### The volume per atom, density and effective hole mass of crystals that contain gallium

Calculations with PBEsol in ABINIT gave the volume per atom, density and effective hole mass of 14 crystals that contain gallium, which are collected in the table below. The mean atomic mass did not come from the calculations. It was obtained directly from the formula of each crystal.

```
crystal                    volume per atom (Å³)  mean atomic mass (u)  density (g/cm³)  hole mass (mₑ)
GaAlP2 (Cm)                               20.30                    40              3.2             0.3
Al2GaAsP2 (Cm)                            21.12                    43              3.4             0.3
GaBP2 (R3m)                               15.68                    36              3.8             0.3
AlGaPN (Pmc2_1)                           15.01                    35              3.9             0.4
Al3Ga2InAs3P3 (Cm)                        22.32                    54              4.0             0.2
Al3Ga3SbAs3P2 (Cm)                        22.78                    58              4.2             0.2
Al3GaSb2As2 (Pm)                          25.82                    68              4.4             0.1
Sc2AlGaSe6 (R3)                           22.66                    66              4.8             0.3
AlGaO3 (R3m)                               9.55                    29              5.0             0.8
Sc2GaInO6 (P-3m1)                         12.12                    37              5.1             0.7
GaBSbP (P3m1)                             18.98                    58              5.1             0.2
GaBN2 (P-4m2)                              8.37                    27              5.4             0.5
YAlGaInO6 (R3)                            10.66                    40              6.2             2.1
LuGaO3 (cubic perovskite)                 10.71                    59              9.1             0.8
```

The table showed a tendency for the effective hole mass to be smaller in crystals where the volume per atom was larger. Compared with GaBSbP, Sc2AlGaSe6 had a larger volume per atom, 22.66 Å³ against 18.98 Å³, and yet a larger effective hole mass, 0.3 mₑ against 0.2 mₑ, contrary to the tendency. A further exception was LuGaO3: its volume per atom of 10.71 Å³ was larger than that of GaBN2 (8.37 Å³), yet its effective hole mass (0.8 mₑ) was larger than the 0.5 mₑ found for GaBN2. Of the crystals in the table, Al3GaSb2As2 had the largest volume per atom, at 25.82 Å³, and GaBN2 the smallest, at 8.37 Å³. With almost the same volume per atom (10.66 Å³ against 10.71 Å³), YAlGaInO6 and LuGaO3 still differed markedly in effective hole mass (2.1 mₑ against 0.8 mₑ).